**Films with (100) faces: electron affinity and ionisation energy**

Below are the electron affinity and ionisation energy for 11 films with (100) faces, calculated with PBE as implemented in GPAW 26.7.0. The geometries used here come from an earlier relaxation with PBEsol.

| crystal | crystal structure | film | electron affinity (eV) | ionisation energy (eV) |
|---|---|---|---|---|
| HfO2(100) | P4_2/nmc | 5.4 Å | 2.04 | 4.6 |
| ZrSe2(100) | Pca2_1 | 10.0 Å | 3.25 | 4.1 |
| Ga2InSb3(100) | Imm2 | 6.6 Å | 4.35 | 4.4 |
| TaPtSi2(100) | Pmn2_1 | 7.0 Å | 4.53 | 4.6 |
| Si5Ge4C(100) | Imm2 | 7.5 Å | 4.66 | 4.7 |
| InAgSe2(100) | P4/nmm | 7.8 Å | 4.84 | 4.9 |
| VBS4(100) | I-4 | 10.1 Å | 5.13 | 5.2 |
| TeSe(100) | C2 | 5.6 Å | 5.38 | 5.4 |
| TiO2(100) | rutile | 11.5 Å | 5.61 | 7.6 |
| SnSiO4(100) | Pmn2_1 | 8.9 Å | 5.77 | 6.1 |
| GeSnO4(100) | Cmmm | 6.5 Å | 6.90 | 8.0 |

There is a general tendency for the electron affinity to be larger where the ionisation energy is higher, with some exceptions. This does not hold for HfO2(100) and Ga2InSb3(100): the ionisation energy of HfO2(100) is higher (4.6 eV compared with 4.4 eV), but its electron affinity is smaller, 2.04 eV against 4.35 eV. The electron affinity spans from 2.04 eV for HfO2(100) up to 6.90 eV for GeSnO4(100).